### Crystals of space group P6_3/mmc: elastic constant C11 and Young's modulus

In the following table, 10 crystals of space group P6_3/mmc are compared by their elastic constant C11 and Young's modulus. These values come from calculations with PBEsol in the unnamed code.

```
crystal    C11 (GPa)  Young's modulus (GPa)
Rb3W2Cl9          24                  19.01
Rb3Mo2Cl9         25                  16.52
Rb3Cr2Cl9         25                  16.77
LiTaF3            53                  27.86
SrCuN            174                 128.68
BaTiO3           274                 209.06
Ta4SiC3          453                 402.36
ZnMoN2           530                 301.07
TaB2             584                 574.31
WB2              609                 566.46
```

Crystals with a higher elastic constant C11 mostly have a higher Young's modulus as well, although this is a tendency and not a strict rule. Rb3Mo2Cl9 and Rb3W2Cl9 go against this tendency. Rb3Mo2Cl9 has the higher elastic constant C11 of the two (25 GPa against 24 GPa), but its Young's modulus (16.52 GPa) is lower than that of Rb3W2Cl9 (19.01 GPa). The highest elastic constant C11 is found for WB2 and the lowest for Rb3W2Cl9, with values of 609 GPa and 24 GPa. The mean elastic constant C11 is 25 GPa for the 3 crystals that contain chlorine and 382 GPa for the others.